For 7 crystals of three elements, the maximum atomic spin moment and degree of spin polarisation near the Fermi level were calculated with r2SCAN, using VASP. The results are given in the following table. Before these calculations, the structures were relaxed with PBE. Values of the mean atomic mass were taken from the chemical formula and did not come from the calculations.

<table>
<tr><th>crystal</th><th>structure</th><th>mean atomic mass (u)</th><th>max. spin moment of an atom (μB)</th><th>degree of spin polarisation (%)</th></tr>
<tr><td>CoCuPd</td><td>P3m1</td><td>76.30</td><td>2.101</td><td>59.1</td></tr>
<tr><td>Cr2MoPb6</td><td>C222</td><td>160.35</td><td>4.104</td><td>23.9</td></tr>
<tr><td>Fe4CoPt3</td><td>I4/mmm</td><td>108.44</td><td>3.168</td><td>64.7</td></tr>
<tr><td>BaVS3</td><td>P6_3/mmc</td><td>56.89</td><td>1.245</td><td>91.3</td></tr>
<tr><td>Co6WMo</td><td>P-6m2</td><td>79.17</td><td>0.810</td><td>21.4</td></tr>
<tr><td>MgCuO2</td><td>P3m1</td><td>29.96</td><td>0.624</td><td>84.7</td></tr>
<tr><td>Fe2CoNi</td><td>Pmm2</td><td>57.33</td><td>2.862</td><td>67.6</td></tr>
</table>

On the whole, the degree of spin polarisation near the Fermi level decreased as the mean atomic mass increased, so that crystals with a higher mean atomic mass mostly had a lower degree of spin polarisation near the Fermi level. This did not hold for Cr2MoPb6 and Co6WMo. The mean atomic mass of Cr2MoPb6, 160.35 u, exceeded that of Co6WMo, 79.17 u, but the degree of spin polarisation near the Fermi level of Cr2MoPb6 was higher, at 23.9 % against 21.4 %. The highest degree of spin polarisation near the Fermi level in the table was found for BaVS3 (91.3 %), the lowest for Co6WMo (21.4 %).